## Summary of ionisation energy, electron affinity and minimum direct gap in films with (11-20) faces

The table lists ionisation energy, electron affinity and minimum direct gap for 12 films with (11-20) faces, calculated with MS2 in GPAW 26.7.0. Structures were relaxed beforehand with PBE.

```json
[
  {"crystal": "Li4IN(11-20)", "crystal structure": "R-3m", "film": "5.8 Å", "ionisation energy (eV)": 3.7, "electron affinity (eV)": 1.7, "minimum direct gap (eV)": 1.97},
  {"crystal": "AlAs(11-20)", "crystal structure": "wurtzite", "film": "16.2 Å", "ionisation energy (eV)": 5.6, "electron affinity (eV)": 3.7, "minimum direct gap (eV)": 1.98},
  {"crystal": "GaP(11-20)", "crystal structure": "wurtzite", "film": "3.9 Å", "ionisation energy (eV)": 6.0, "electron affinity (eV)": 3.8, "minimum direct gap (eV)": 2.31},
  {"crystal": "GaAlP2(11-20)", "crystal structure": "P3m1", "film": "7.8 Å", "ionisation energy (eV)": 6.0, "electron affinity (eV)": 3.8, "minimum direct gap (eV)": 2.22},
  {"crystal": "Cd2HgSeS2(11-20)", "crystal structure": "P3m1", "film": "4.3 Å", "ionisation energy (eV)": 5.9, "electron affinity (eV)": 4.0, "minimum direct gap (eV)": 1.90},
  {"crystal": "GaAlAs2(11-20)", "crystal structure": "R3m", "film": "8.1 Å", "ionisation energy (eV)": 5.4, "electron affinity (eV)": 4.1, "minimum direct gap (eV)": 1.73},
  {"crystal": "GaAuTeS(11-20)", "crystal structure": "R3m", "film": "8.5 Å", "ionisation energy (eV)": 5.4, "electron affinity (eV)": 4.2, "minimum direct gap (eV)": 1.26},
  {"crystal": "Al2GaP3(11-20)", "crystal structure": "P3m1", "film": "7.8 Å", "ionisation energy (eV)": 5.9, "electron affinity (eV)": 4.2, "minimum direct gap (eV)": 1.82},
  {"crystal": "GaInSbAs(11-20)", "crystal structure": "P3m1", "film": "6.6 Å", "ionisation energy (eV)": 5.2, "electron affinity (eV)": 4.4, "minimum direct gap (eV)": 1.21},
  {"crystal": "AlGaPN(11-20)", "crystal structure": "R3m", "film": "7.1 Å", "ionisation energy (eV)": 5.7, "electron affinity (eV)": 4.4, "minimum direct gap (eV)": 1.27},
  {"crystal": "LiGaSe2(11-20)", "crystal structure": "R3m", "film": "10.1 Å", "ionisation energy (eV)": 5.9, "electron affinity (eV)": 4.4, "minimum direct gap (eV)": 1.42},
  {"crystal": "AlB2P3(11-20)", "crystal structure": "P3m1", "film": "8.5 Å", "ionisation energy (eV)": 5.4, "electron affinity (eV)": 4.6, "minimum direct gap (eV)": 1.12}
]
```

- With 2.31 eV, GaP(11-20) tops the table in minimum direct gap. At the bottom is AlB2P3(11-20), with 1.12 eV.
- Crystals whose electron affinity is larger tend to have a smaller minimum direct gap.
- An exception: GaP(11-20) has the larger electron affinity (3.8 eV against 1.7 eV for Li4IN(11-20)) but a larger minimum direct gap (2.31 eV against 1.97 eV).
- In a further exception, the electron affinity of LiGaSe2(11-20) is larger than that of GaAuTeS(11-20), 4.4 eV against 4.2 eV, while its minimum direct gap is larger, 1.42 eV against 1.26 eV.